UPET 0.3.1 calculations with PET-MAD-S 1.6 gave the Debye temperature, mean nearest-neighbour distance, density and longitudinal speed of sound of the 16 crystals of three elements set out in the table.

```json
[
  {"crystal": "TaV3B4", "structure": "Cm", "elastic Debye temperature (K)": 792.3, "mean nearest-neighbour distance (Å)": 2.0358, "density (g/cm³)": 8.13, "longitudinal speed of sound (km/s)": 8.1},
  {"crystal": "SrSnO3", "structure": "cubic perovskite", "elastic Debye temperature (K)": 558.9, "mean nearest-neighbour distance (Å)": 2.1989, "density (g/cm³)": 6.30, "longitudinal speed of sound (km/s)": 6.9},
  {"crystal": "Zr3Ge3N8", "structure": "R3", "elastic Debye temperature (K)": 503.7, "mean nearest-neighbour distance (Å)": 1.8871, "density (g/cm³)": 5.69, "longitudinal speed of sound (km/s)": 6.2},
  {"crystal": "Ti2SiGe", "structure": "C2/m", "elastic Debye temperature (K)": 368.9, "mean nearest-neighbour distance (Å)": 2.6011, "density (g/cm³)": 5.36, "longitudinal speed of sound (km/s)": 5.8},
  {"crystal": "KTaS3", "structure": "cubic perovskite", "elastic Debye temperature (K)": 370.3, "mean nearest-neighbour distance (Å)": 2.6207, "density (g/cm³)": 4.63, "longitudinal speed of sound (km/s)": 5.7},
  {"crystal": "Hf4TaN5", "structure": "I4/mmm", "elastic Debye temperature (K)": 413.3, "mean nearest-neighbour distance (Å)": 2.2296, "density (g/cm³)": 14.01, "longitudinal speed of sound (km/s)": 5.2},
  {"crystal": "Hf5TiSi4", "structure": "P4/m", "elastic Debye temperature (K)": 389.6, "mean nearest-neighbour distance (Å)": 2.5902, "density (g/cm³)": 9.98, "longitudinal speed of sound (km/s)": 5.0},
  {"crystal": "PtIrSi2", "structure": "Pmn2_1", "elastic Debye temperature (K)": 385.6, "mean nearest-neighbour distance (Å)": 2.4014, "density (g/cm³)": 12.59, "longitudinal speed of sound (km/s)": 5.0},
  {"crystal": "YAgGe", "structure": "P-62m", "elastic Debye temperature (K)": 314.6, "mean nearest-neighbour distance (Å)": 2.8144, "density (g/cm³)": 7.22, "longitudinal speed of sound (km/s)": 4.5},
  {"crystal": "In5SbP4", "structure": "Imm2", "elastic Debye temperature (K)": 260.9, "mean nearest-neighbour distance (Å)": 2.5815, "density (g/cm³)": 4.98, "longitudinal speed of sound (km/s)": 4.4},
  {"crystal": "TaNbSb2", "structure": "Imm2", "elastic Debye temperature (K)": 278.4, "mean nearest-neighbour distance (Å)": 2.7972, "density (g/cm³)": 10.04, "longitudinal speed of sound (km/s)": 4.4},
  {"crystal": "Mg3ScAg4", "structure": "Im-3m", "elastic Debye temperature (K)": 277.2, "mean nearest-neighbour distance (Å)": 2.8941, "density (g/cm³)": 6.11, "longitudinal speed of sound (km/s)": 4.2},
  {"crystal": "ZnCdSe2", "structure": "R3m", "elastic Debye temperature (K)": 217.8, "mean nearest-neighbour distance (Å)": 2.5047, "density (g/cm³)": 5.42, "longitudinal speed of sound (km/s)": 3.8},
  {"crystal": "Pb2SeS3", "structure": "Fmm2", "elastic Debye temperature (K)": 216.4, "mean nearest-neighbour distance (Å)": 2.4718, "density (g/cm³)": 6.57, "longitudinal speed of sound (km/s)": 3.5},
  {"crystal": "AgInTe2", "structure": "P-4m2", "elastic Debye temperature (K)": 150.4, "mean nearest-neighbour distance (Å)": 2.7971, "density (g/cm³)": 5.84, "longitudinal speed of sound (km/s)": 3.1},
  {"crystal": "Hg5Se2S3", "structure": "R3m", "elastic Debye temperature (K)": 144.0, "mean nearest-neighbour distance (Å)": 2.5997, "density (g/cm³)": 7.57, "longitudinal speed of sound (km/s)": 3.0}
]
```

Longitudinal speed of sound and Debye temperature broadly go together here: a higher longitudinal speed of sound usually comes with a higher Debye temperature. Compare Ti2SiGe and Hf5TiSi4. Although Ti2SiGe has the higher longitudinal speed of sound (5.8 km/s, with 5.0 km/s for Hf5TiSi4), its Debye temperature is lower, at 368.9 K against 389.6 K. Of the crystals listed, 3 contain selenium. Their mean longitudinal speed of sound is 3.4 km/s, whilst the others come to 5.3 km/s.